### Change in volume per atom and distance to the site's neighbours of point defects in crystals that contain zirconium

The table lists the change in volume per atom and distance to the site's neighbours of 9 point defects in crystals that contain zirconium, calculated with PET-OMAD-S in UPET.

```
crystal     crystal structure                                                               defect  change in volume (%)  mean distance to neighbours (Å)
Zr3Hf2N5                 R-3m                                            C-doped, cell of 30 atoms                   0.5                            2.249
ZrTaC2                 P4/mmm  Ti-doped, −1.6% biaxial strain in the (001) plane, cell of 32 atoms                  -0.1                            2.257
Zr8C3N5                  Cmm2                                                             12.5% Nb                  -1.6                            2.265
Zr4CN3                   P2/m                                           Se-doped, cell of 32 atoms                   4.3                            2.505
Zr2HfCN2                 Imm2                                                               25% Cl                   8.9                            2.579
Zr2CuSb3                P-4m2                                                             16.7% Si                  -1.4                            2.664
LiZrAlPd                F-43m                                           Na-doped, cell of 32 atoms                   1.2                            2.801
Zr2TiPdSi4                 Pm                                                               25% Ge                   2.0                            2.832
ZrGa2                    Cmmm                                                             8.33% Hf                  -0.2                            2.917
```

There is no clear relation between the change in volume per atom and the distance to the site's neighbours of these crystals. Zr2HfCN2 with 25% Cl has the largest change in volume per atom in the table, 8.9 %, and Zr8C3N5 with 12.5% Nb the smallest, -1.6 %.